Calculated values of density and mean nearest-neighbour distance for 8 crystals of space group P2/m follow. All runs used PBEsol in VASP.

| crystal | density (g/cm³) | mean nearest-neighbour distance (Å) |
|---|---|---|
| Co2CuPdO4 | 7.40 | 1.8891 |
| AlSbP2F2 | 3.69 | 2.0489 |
| ScAl2InN4 | 5.55 | 2.1084 |
| ZrTa2Mo3C6 | 10.39 | 2.1756 |
| Hf2TiC3 | 10.61 | 2.2359 |
| Y4Sc3GaN8 | 5.56 | 2.2756 |
| Li2HfNiS4 | 4.81 | 2.3748 |
| AlNiCu2 | 7.56 | 2.4802 |

The mean nearest-neighbour distance is largest for AlNiCu2 (2.4802 Å) and smallest for Co2CuPdO4 (1.8891 Å). There is no evident relation between density and mean nearest-neighbour distance in these data. Whether every crystal listed can be made is not settled by these calculations. Some are known only on paper.